For 6 crystals of three elements I give here the effective electron mass, band gap and effective hole mass. The values come from my own calculations with MS2, run in VASP 6.6.1. Before these calculations I relaxed the crystal structures with a different method, PBEsol. The column of mean atomic mass needs no calculation, since the formula fixes it.

```
crystal,mean atomic mass (u),electron mass (mₑ),band gap (eV),hole mass (mₑ)
Pb2SeS (Fd-3m),131.4,0.13,0.3,0.112
Ga3InP4 (R3m),56.0,0.16,1.5,0.279
YInN2 (I4_1/amd),57.9,0.18,1.4,0.624
MgGeN2 (Pna2_1),31.2,0.24,3.0,0.560
LaTaO4 (P-4m2),64.0,0.83,2.2,4.956
La2Ti2O7 (Fd-3m),44.1,0.92,3.3,0.677
```

Where one crystal has a larger band gap than another, its effective electron mass is usually larger too. Ga3InP4 has a larger band gap than YInN2 (1.5 eV against 1.4 eV), yet its effective electron mass is smaller: 0.16 mₑ against 0.18 mₑ. No crystal here exceeds the band gap of La2Ti2O7, which is 3.3 eV, and none falls below that of Pb2SeS, which is 0.3 eV.